We calculated the maximum atomic spin moment and maximum gap near the Fermi level of 10 point defects in crystals that contain oxygen with r2SCAN+D3(BJ)-ATM in the unnamed plane-wave code. The results are collected in the table below. The crystal structures were relaxed beforehand with a different method, PBEsol.

| crystal | crystal structure | defect | max. spin moment of an atom (μB) | max. gap near the Fermi level (eV) |
|---|---|---|---|---|
| TiSi2O6 | C2 | Er-doped, cell of 36 atoms | 3.215 | 2.56 |
| HfO2 | P4_2/nmc | Hf vacancy, cell of 47 atoms | 0.660 | 3.99 |
| AlGa3O6 | Cm | Ga vacancy (site 1 of 3), cell of 29 atoms | 0.533 | 3.17 |
| Ba3HfTi2O9 | Cmm2 | P-doped, cell of 30 atoms | 0.411 | 1.13 |
| ZrHfSi2O8 | Cm | Nb-doped, cell of 36 atoms | 0.358 | 3.19 |
| Li4Cd2SiGeO8 | Pm | Cd vacancy (site 1 of 2), cell of 31 atoms | 0.356 | 3.03 |
| La2O3 | C2/m | 25% Ba, −4.5% biaxial strain in the (11-20) plane | 0.324 | 3.69 |
| AlAsN2O | Cc | Hg-doped, cell of 30 atoms | 0.299 | 2.63 |
| TaNbAl2O8 | Cm | Zn-doped, cell of 36 atoms | 0.299 | 3.61 |
| Mg3Zn2O5 | R-3m | Mg vacancy (site 2 of 2), cell of 39 atoms | 0.173 | 3.14 |

In this table, the maximum atomic spin moment and the maximum gap near the Fermi level show no clear relation. The largest maximum gap near the Fermi level in the table belongs to the Hf vacancy in HfO2 (3.99 eV), and the smallest to P-doped Ba3HfTi2O9 (1.13 eV).